**Substitution energy, change in volume per atom and distance to the site's neighbours of silver-doped crystals**

The substitution energy, change in volume per atom and distance to the site's neighbours shown for these 16 silver-doped crystals come from PBEsol calculations run in VASP.

```
crystal   crystal structure                      defect  substitution energy (eV)  change in volume (%)  mean distance to neighbours (Å)
Li2InNi               F-43m  Ag-doped, cell of 32 atoms                       0.0                 0.340                             2.65
MgGeAs2               I-42d  Ag-doped, cell of 40 atoms                       1.7                -0.482                             2.55
InAuTe2                 R3m  Ag-doped, cell of 28 atoms                      -0.1                 0.158                             2.73
Zn7Mo                 Fm-3m  Ag-doped, cell of 32 atoms                      -0.2                 0.437                             2.73
ZnCdO2                 P3m1  Ag-doped, cell of 36 atoms                       2.7                -0.659                             2.19
Al2CdSe4                I-4  Ag-doped, cell of 35 atoms                       1.7                -0.469                             2.58
MgCuO2               P2_1/m  Ag-doped, cell of 32 atoms                       1.0                 1.662                             2.36
Mg3Sb2                P-3m1  Ag-doped, cell of 30 atoms                       0.9                -0.927                             2.89
MgCdS2                 P3m1  Ag-doped, cell of 36 atoms                       2.1                -0.604                             2.48
LiRh2As             Heusler  Ag-doped, cell of 32 atoms                       1.9                 1.504                             2.58
MgZnSe2               I-42d  Ag-doped, cell of 32 atoms                       3.0                -0.228                             2.58
CuSe2                  Pnnm  Ag-doped, cell of 24 atoms                       0.3                 2.249                             2.68
ZnS                     R3m  Ag-doped, cell of 32 atoms                       2.3                 0.795                             2.44
RuB2                   Pmmn  Ag-doped, cell of 48 atoms                       4.5                 0.843                             2.27
TiAl3Cu                P3m1  Ag-doped, cell of 30 atoms                       0.5                 1.646                             2.74
CaMgNi4               F-43m  Ag-doped, cell of 24 atoms                       0.7                -0.321                             2.89
```

In most cases, a crystal with a higher substitution energy has a smaller distance to the site's neighbours. Compared with Ag-doped MgCuO2, Ag-doped MgZnSe2 has the higher substitution energy (3.0 eV against 1.0 eV) and still the larger distance to the site's neighbours (2.58 Å against 2.36 Å). Averaged over the 3 crystals that contain cadmium, the distance to the site's neighbours is 2.42 Å, against 2.62 Å for the rest. Defect energies are given for neutral defects, with atoms exchanged with the pure elements.